Calculated density of states near the Fermi level and mean nearest-neighbour distance of crystals that contain magnesium

This table contains 9 crystals that contain magnesium. Their density of states near the Fermi level and mean nearest-neighbour distance were computed in SIESTA 5.4.2 with WC.

\begin{tabular}{lrr}
\hline
crystal & DOS within 0.2 eV of the Fermi level (states/eV per atom) & mean nearest-neighbour distance (Å) \\
\hline
Mg2Pb (antifluorite) & 0.077 & 2.974 \\
Na4MgCd (I422) & 0.454 & 3.191 \\
Na4MgCu (I422) & 0.415 & 3.053 \\
MgAl3 (Cmmm) & 0.373 & 2.923 \\
Mg2InPd (F-43m) & 0.243 & 2.876 \\
MgGaAu2 (P6\_3/mmc) & 0.219 & 2.715 \\
MgCu2SeS2 (I-4m2) & 0.615 & 2.295 \\
MgGeSb2 (P3m1) & 0.428 & 2.688 \\
MgHg2Se2S (P3m1) & 0.347 & 2.735 \\
\hline
\end{tabular}

In this set, the density of states near the Fermi level and the mean nearest-neighbour distance appear to be unrelated. The largest mean nearest-neighbour distance in the table is found for Na4MgCd (3.191 Å), the smallest for MgCu2SeS2 (2.295 Å).